Crystals of space group Pmn2_1 compared by volumes per atom

For 12 crystals of space group Pmn2_1, the volumes per atom were computed with PBE, using VASP. The results are given in the table. The mean atomic mass in the table is not a result of the calculations. It follows directly from the formula.

```
crystal     mean atomic mass (u)  volume per atom (Å³)
NbCo2NiSi2                  54.3                 12.41
ZnBi2O6                     64.4                 14.05
CdHgS2                      94.3                 26.57
NiCuAuSn                   109.5                 15.55
TiCo2NiSi2                  46.8                 12.16
Ru2B3C                      41.1                  8.90
Ti2CoNiGe2                  59.8                 13.96
Ti2Pd2SiGe                  68.2                 15.37
TiVCo2Si2                   45.5                 12.52
NiPtSi2                     77.5                 13.88
CoNiSiGe                    54.6                 12.71
TaIrSi2                    107.3                 14.53
```

The volume per atom and the mean atomic mass tend to go together in this table: a larger volume per atom usually comes with a higher mean atomic mass. The trend does not hold for ZnBi2O6 and NiPtSi2. The volume per atom is 14.05 Å³ for ZnBi2O6 and 13.88 Å³ for NiPtSi2, while the mean atomic mass is 64.4 u and 77.5 u respectively, so the mean atomic mass of ZnBi2O6 is lower. CdHgS2 has the largest volume per atom in the table (26.57 Å³), and Ru2B3C the smallest (8.90 Å³). Compare NiCuAuSn and Ti2Pd2SiGe. Their volumes per atom are almost equal, 15.55 Å³ and 15.37 Å³, while the mean atomic mass is 109.5 u for NiCuAuSn and 68.2 u for Ti2Pd2SiGe.